# Mean nearest-neighbour distance and surface energy of films with (100) faces

I calculated the mean nearest-neighbour distance and surface energy of 18 films with (100) faces with PET-MAD-S 1.6 in UPET, and the results are in the table below.

| crystal | crystal structure | film | mean nearest-neighbour distance (Å) | surface energy (J/m²) |
|---|---|---|---|---|
| MgSiN2(100) | Pna2_1 | 8.0 Å | 1.760 | 2.022 |
| RuMoN2(100) | Pnnm | 4.9 Å | 2.023 | 0.925 |
| Ti3CN2(100) | C2/m | 9.0 Å | 2.037 | 3.628 |
| Sc3In2N5(100) | C2/m | 4.6 Å | 2.109 | 2.724 |
| Au4IN(100) | I-4m2 | 10.8 Å | 2.173 | 0.437 |
| Ga3AsP2(100) | I-4m2 | 7.7 Å | 2.354 | 0.791 |
| LaZnSbO(100) | P4/nmm | 8.5 Å | 2.453 | 0.772 |
| Pd2SiGe(100) | P2_1 | 4.9 Å | 2.468 | 0.709 |
| TiGe2(100) | Fddd | 5.0 Å | 2.482 | 1.533 |
| BaSrF4(100) | P4/nmm | 8.4 Å | 2.491 | 0.557 |
| Zn5Te4Se(100) | I-4 | 14.2 Å | 2.509 | 0.636 |
| Cd2SeS(100) | Pmn2_1 | 8.3 Å | 2.517 | 0.353 |
| W2MoSi6(100) | C2/m | 15.7 Å | 2.557 | 2.160 |
| Al2Cu(100) | C2/m | 15.9 Å | 2.570 | 1.291 |
| Ta2NbW5(100) | I4/mmm | 4.5 Å | 2.636 | 3.146 |
| Nb2W2Mo(100) | C2/m | 19.4 Å | 2.673 | 2.848 |
| Ge2Sn3(100) | P4/mbm | 8.0 Å | 2.778 | 0.334 |
| SrZnAu5(100) | I-4m2 | 10.7 Å | 2.796 | 0.925 |

In this table, the mean nearest-neighbour distance and the surface energy are not related in any clear way. With mean nearest-neighbour distances of 2.023 Å and 2.037 Å, RuMoN2(100) and Ti3CN2(100) hardly differ in this respect. In surface energy, though, they are clearly apart: 0.925 J/m² for RuMoN2(100) and 3.628 J/m² for Ti3CN2(100).